### A table of volume per atom and lattice parameter c for crystals of space group P6_3/mmc that contain oxygen

Below are the volume per atom and lattice parameter c of 8 crystals of space group P6_3/mmc that contain oxygen. Each value comes from an AM05 calculation carried out in VASP.

| crystal | volume per atom (Å³) | c (Å) |
|---|---|---|
| VCuO2 | 9.925 | 12.18 |
| TlCuO2 | 15.389 | 11.66 |
| InCuO2 | 13.744 | 11.54 |
| CuScO2 | 12.665 | 11.32 |
| SnO2 | 28.832 | 10.21 |
| TiO2 | 24.233 | 9.63 |
| GeO2 | 20.803 | 9.16 |
| SiO2 | 17.155 | 8.59 |

The volume per atom ranges from 9.925 Å³ for VCuO2 up to 28.832 Å³ for SnO2. The lattice parameter c and the volume per atom largely run against each other: a larger lattice parameter c usually comes with a smaller volume per atom. Not every pair fits, however. Compared with SiO2, SnO2 has the larger lattice parameter c, 10.21 Å against 8.59 Å, and still its volume per atom of 28.832 Å³ is larger than the 17.155 Å³ of SiO2. Averaged over the 4 crystals that contain copper, the volume per atom comes to 12.931 Å³. For the remaining crystals the mean is 22.756 Å³.